Formation energy and lattice parameter a of crystals of space group P-43m that contain phosphorus

The 7 crystals of space group P-43m that contain phosphorus in the table come with their formation energy and lattice parameter a. These are LDA results from VASP.

```json
[
  {"crystal": "KSc3VP4", "formation energy (eV/atom)": -0.7131, "a (Å)": 6.145},
  {"crystal": "Mg3Pd3P4", "formation energy (eV/atom)": -0.4096, "a (Å)": 5.670},
  {"crystal": "Ga4SbP3", "formation energy (eV/atom)": -0.2809, "a (Å)": 5.562},
  {"crystal": "Mg3Zn3P4", "formation energy (eV/atom)": -0.2737, "a (Å)": 5.719},
  {"crystal": "GaIn3P4", "formation energy (eV/atom)": -0.2505, "a (Å)": 5.723},
  {"crystal": "Mg3Cu3P4", "formation energy (eV/atom)": -0.2313, "a (Å)": 5.541},
  {"crystal": "In4SbP3", "formation energy (eV/atom)": -0.1449, "a (Å)": 5.991}
]
```

The lattice parameter a does not follow the formation energy in any obvious way. Averaged over the 3 crystals that contain magnesium, the lattice parameter a is 5.643 Å. For the rest it is 5.855 Å.